### Calculated volume per atom and density for crystals of space group Cmmm that contain oxygen

The table lists the volume per atom and density of 13 crystals of space group Cmmm that contain oxygen, calculated with PET-OMAD-S in UPET.

| crystal | volume per atom (Å³) | density (g/cm³) |
|---|---|---|
| W2Te3O3 | 23.0 | 7.197 |
| W2Se3O3 | 20.2 | 6.696 |
| Bi4TeSeO4 | 19.1 | 9.641 |
| W2S3O3 | 18.7 | 5.690 |
| NbSO | 15.2 | 5.139 |
| Zr2TiPb3O9 | 13.6 | 8.134 |
| NaSrTa2O6 | 12.6 | 7.500 |
| ZrHfO4 | 12.5 | 7.366 |
| GeSn3O8 | 11.5 | 6.724 |
| HfGeO4 | 10.9 | 7.989 |
| WMoO4 | 10.9 | 8.723 |
| ZrTi2GeO8 | 10.7 | 5.025 |
| SiGeO4 | 8.6 | 5.291 |

For these crystals, knowing the density says little about the volume per atom. The density is calculated as the mean atomic mass divided by the volume per atom, then multiplied by 1.6605 to convert from u per Å³ to g/cm³. Each step down the group in the series W2S3O3 18.7 Å³, W2Se3O3 20.2 Å³, W2Te3O3 23.0 Å³ leads to a higher volume per atom.